### Computed maximum gap near the Fermi level and substitution energy of hafnium-doped crystals

The table below lists maximum gap near the Fermi level and substitution energy for 8 hafnium-doped crystals, all calculated with PBE in CP2K.

<table>
<tr><th>crystal</th><th>crystal structure</th><th>defect</th><th>max. gap near the Fermi level (eV)</th><th>substitution energy (eV)</th></tr>
<tr><td>Zr2SiGeO8</td><td>I-4</td><td>Hf-doped, cell of 24 atoms</td><td>3.99</td><td>-0.46</td></tr>
<tr><td>TaNbB2O8</td><td>I-4m2</td><td>Hf-doped, cell of 48 atoms</td><td>2.91</td><td>0.31</td></tr>
<tr><td>LaLuO3</td><td>P3m1</td><td>Hf-doped, cell of 30 atoms</td><td>2.86</td><td>1.37</td></tr>
<tr><td>YAgF4</td><td>R-3m</td><td>Hf-doped, cell of 24 atoms</td><td>2.12</td><td>2.15</td></tr>
<tr><td>K2NbSbO6</td><td>Fm-3m</td><td>Hf-doped, cell of 40 atoms</td><td>1.30</td><td>-0.78</td></tr>
<tr><td>YSc2AlN4</td><td>P2/m</td><td>Hf-doped, cell of 32 atoms</td><td>0.31</td><td>-1.49</td></tr>
<tr><td>Li2TaNbS6</td><td>Pmc2_1</td><td>Hf-doped, cell of 40 atoms</td><td>0.26</td><td>-0.50</td></tr>
<tr><td>NbMnO4</td><td>Cmmm</td><td>Hf-doped, cell of 24 atoms</td><td>0.22</td><td>-5.19</td></tr>
</table>

The substitution energy is highest for Hf-doped YAgF4, at 2.15 eV, and lowest for Hf-doped NbMnO4, at -5.19 eV. In most cases a larger maximum gap near the Fermi level goes along with a higher substitution energy. The trend breaks for Hf-doped Zr2SiGeO8 and Hf-doped YAgF4. With 3.99 eV against 2.12 eV, the maximum gap near the Fermi level of Hf-doped Zr2SiGeO8 is larger, while its substitution energy of -0.46 eV is lower than the 2.15 eV of Hf-doped YAgF4. Taking the 4 crystals that contain niobium as one group, their mean substitution energy is -1.54 eV, while the rest of the table averages 0.39 eV.